### Transverse speed of sound and longitudinal speed of sound of crystals that contain lithium

Here we compare transverse speed of sound and longitudinal speed of sound for 12 crystals that contain lithium. The values come from calculations with PBEsol, run in GPAW.

| crystal | structure | transverse speed of sound (km/s) | longitudinal speed of sound (km/s) |
|---|---|---|---|
| Li2CdCl4 | spinel | 1.88 | 4.018 |
| Li2Ga2TeSe3 | Fmm2 | 1.86 | 3.671 |
| Li4Mg4Bi3As | P-43m | 2.32 | 3.871 |
| Li9Bi2Sb | Immm | 2.30 | 3.726 |
| Li4Ga4SiGe3 | P-43m | 3.01 | 5.019 |
| Li4ZnCdCl8 | F-43m | 2.11 | 4.258 |
| LiPt3 | Cu3Au type | 2.35 | 4.420 |
| NaLi5P2 | P3m1 | 4.20 | 6.873 |
| LiAlSi | half-Heusler | 5.22 | 8.319 |
| LiInSe2 | P3m1 | 1.58 | 3.209 |
| LiGaSi | half-Heusler | 3.62 | 6.011 |
| Li2MgAg3 | P-3m1 | 1.65 | 3.589 |

Of all the crystals here, LiAlSi has the highest longitudinal speed of sound. Its value is 8.319 km/s. The lowest longitudinal speed of sound is that of LiInSe2, 3.209 km/s. As a rule, a higher transverse speed of sound goes with a higher longitudinal speed of sound. Some crystals may not follow it. Not every crystal fits. Li4Mg4Bi3As has a higher transverse speed of sound than Li4ZnCdCl8 (2.32 km/s against 2.11 km/s), but a lower longitudinal speed of sound (3.871 km/s against 4.258 km/s). This is not the only exception. Li9Bi2Sb has a higher transverse speed of sound than Li2CdCl4, at 2.30 km/s against 1.88 km/s. But the longitudinal speed of sound of Li9Bi2Sb is lower than that of Li2CdCl4: 3.726 km/s compared with 4.018 km/s. The 3 crystals that contain silicon have a mean longitudinal speed of sound of 6.450 km/s. The others average 4.182 km/s.